## Formation energy, band gap and volume per atom of crystals of space group P2/c

Below you will find 15 crystals of space group P2/c, together with their formation energy, band gap and volume per atom. These numbers were calculated using VASP and PBE. Unlike the other columns, the mean atomic mass is simply worked out from the formula of each crystal.

```
crystal      formation energy (eV/atom)  mean atomic mass (u)  band gap (eV)  volume per atom (Å³)
YSc4GaN6                        −1.4973                  35.2           0.53                  11.9
TaAuO4                          −1.4905                  73.7           0.00                  12.9
WGeO4                           −1.7760                  53.4           2.12                  14.5
NiWO4                           −1.6769                  51.1           0.63                  10.9
LaTaO4                          −3.2661                  64.0           3.89                  14.1
CsSbSe2                         −0.7148                 103.2           1.37                  42.2
YTaO4                           −3.2851                  55.6           4.03                  12.6
CoNiCu2                          0.0482                  61.2           0.00                  11.4
TiVSi4                          −0.5036                  35.2           0.00                  13.5
ScTaO4                          −3.2023                  48.3           4.05                  12.0
LaSiGe                          −0.6701                  79.9           0.00                  23.0
Mg3Sn3Se2S4                     −0.8280                  59.6           0.73                  22.8
MnMoN                           −0.2407                  55.0           0.00                  11.0
ZrWO4                           −2.4200                  56.5           0.00                  13.7
ZnWO4                           −1.9299                  52.2           2.84                  11.4
```

The band gap and the formation energy tend to move in opposite directions in this table, although not without exception. Not every pair follows this. The formation energy of CsSbSe2 (−0.7148 eV/atom) is higher than that of ZrWO4 (−2.4200 eV/atom), even though CsSbSe2 has a larger band gap, 1.37 eV against 0.00 eV.